# Calculated formation energy, maximum atomic spin moment and band gap on the k-point mesh for crystals that contain nickel

VASP was used to calculate formation energy, maximum atomic spin moment and band gap on the k-point mesh at the PBE+U level for 16 crystals that contain nickel, and the table reports the values obtained. Zero stands for any gap under 0.1 eV. Unlike the other quantities, the mean atomic mass requires no calculation of the crystal. It is fixed by the formula.

<table>
<tr><th>crystal</th><th>structure</th><th>formation energy (eV/atom)</th><th>mean atomic mass (u)</th><th>max. spin moment of an atom (μB)</th><th>gap on the k-point mesh (eV)</th></tr>
<tr><td>Na5CrNi4O10</td><td>R-3m</td><td>-1.520</td><td>28</td><td>3.0</td><td>0.0</td></tr>
<tr><td>Li2TaNi3O8</td><td>R-3m</td><td>-1.848</td><td>36</td><td>1.4</td><td>0.0</td></tr>
<tr><td>NiSnOF5</td><td>C2/m</td><td>-2.175</td><td>36</td><td>1.9</td><td>0.4</td></tr>
<tr><td>CdNi11O16</td><td>P-4m2</td><td>-1.040</td><td>36</td><td>2.0</td><td>0.0</td></tr>
<tr><td>Ni6WO12</td><td>R-3</td><td>-1.089</td><td>38</td><td>1.5</td><td>0.0</td></tr>
<tr><td>NiSbO2F2</td><td>C2/c</td><td>-1.927</td><td>42</td><td>1.8</td><td>0.0</td></tr>
<tr><td>Sr4Ni2O7</td><td>Cmce</td><td>-2.325</td><td>45</td><td>1.3</td><td>0.4</td></tr>
<tr><td>CsCdNiF6</td><td>Imma</td><td>-2.422</td><td>46</td><td>2.3</td><td>2.0</td></tr>
<tr><td>SrNi3Sn4O12</td><td>Im-3</td><td>-1.910</td><td>47</td><td>1.8</td><td>1.4</td></tr>
<tr><td>Ba2NiGe2O7</td><td>P2_12_12</td><td>-2.473</td><td>49</td><td>1.8</td><td>3.0</td></tr>
<tr><td>Ni2SnPbO7</td><td>Ima2</td><td>-1.228</td><td>50</td><td>1.4</td><td>0.0</td></tr>
<tr><td>Ba3MnNiO6</td><td>C2/c</td><td>-2.350</td><td>57</td><td>3.9</td><td>0.5</td></tr>
<tr><td>GdLuNi8B2</td><td>P6/mmm</td><td>-0.498</td><td>69</td><td>6.9</td><td>0.0</td></tr>
<tr><td>EuNi4Ge2</td><td>P4_2/mnm</td><td>-0.364</td><td>76</td><td>6.7</td><td>0.0</td></tr>
<tr><td>Tl3NiF6</td><td>Fm-3m</td><td>-2.094</td><td>79</td><td>1.8</td><td>0.0</td></tr>
<tr><td>EuNi2GeSb</td><td>P4/nmm</td><td>-0.482</td><td>93</td><td>6.7</td><td>0.0</td></tr>
</table>

A larger band gap on the k-point mesh is mostly accompanied by a lower formation energy. The tendency does not hold for SrNi3Sn4O12 compared with NiSnOF5. Although the band gap on the k-point mesh of SrNi3Sn4O12 is larger (1.4 eV against 0.4 eV), its formation energy, -1.910 eV/atom, is higher than the -2.175 eV/atom of NiSnOF5. The highest formation energy in the table belongs to EuNi4Ge2 (-0.364 eV/atom), the lowest to Ba2NiGe2O7 (-2.473 eV/atom).